We calculate the density of states near the Fermi level, net spin moment per atom and Fermi velocity of 9 crystals of three elements with PBEsol in SIESTA, and the following table reports the results.

| crystal | DOS within 0.2 eV of the Fermi level (states/eV per atom) | net moment per atom (μB) | mean Fermi velocity (×10⁵ m/s) |
|---|---|---|---|
| CrAlRu2 (Heusler) | 0.80 | 0.27 | 1.820 |
| Co2AuSn (P4/mmm) | 0.88 | 0.31 | 1.937 |
| Fe2CoNi (P-6m2) | 1.35 | 1.65 | 2.190 |
| ZnCr2Ni (P4/mmm) | 1.22 | 1.20 | 2.226 |
| MnFeNi2 (Pmmm) | 1.22 | 1.23 | 2.319 |
| VMnSb2 (P-3m1) | 0.87 | 1.09 | 2.343 |
| VMnAs2 (P-3m1) | 0.78 | 0.75 | 2.710 |
| FeCo2Pd (I4/mmm) | 0.96 | 1.61 | 3.245 |
| NbCrSe2 (P-6m2) | 0.40 | 1.07 | 3.298 |

The net spin moment per atom spans a range from 0.27 μB for CrAlRu2 to 1.65 μB for Fe2CoNi. Crystals with a higher density of states near the Fermi level mostly have a larger net spin moment per atom as well. CrAlRu2 and NbCrSe2 depart from the trend. With a density of states near the Fermi level of 0.80 states/eV per atom, CrAlRu2 exceeds NbCrSe2 (0.40 states/eV per atom), yet the net spin moment per atom of CrAlRu2, 0.27 μB, is smaller than that of NbCrSe2, 1.07 μB. For Co2AuSn the density of states near the Fermi level is 0.88 states/eV per atom, for VMnSb2 it is 0.87 states/eV per atom, almost the same. The net spin moment per atom, in contrast, differs clearly: 0.31 μB and 1.09 μB.